We calculated the band gaps of 8 crystals of space group P4_2/mmc with HSE06, using VASP. The results are listed below. The crystal structures were relaxed with PBE before these calculations. The mean atomic mass is not a calculated result. It follows directly from the formula.

| crystal | band gap (eV) | mean atomic mass (u) |
|---|---|---|
| SrHgN | 0.00 | 100.74 |
| PdS | 0.98 | 69.24 |
| LiZnN | 1.03 | 28.78 |
| SrLiN | 1.16 | 36.19 |
| PtS | 1.66 | 113.57 |
| CsRbHgPdI6 | 1.89 | 128.68 |
| BaSrHfTiO6 | 3.73 | 54.73 |
| BaTiSnPbO6 | 4.00 | 60.71 |

The band gap is largest for BaTiSnPbO6, at 4.00 eV, and smallest for SrHgN, at 0.00 eV. Knowing the band gap of a crystal in this table tells little about its mean atomic mass. For the 3 entries that contain nitrogen, the mean band gap comes to 0.73 eV. The other entries average 2.45 eV.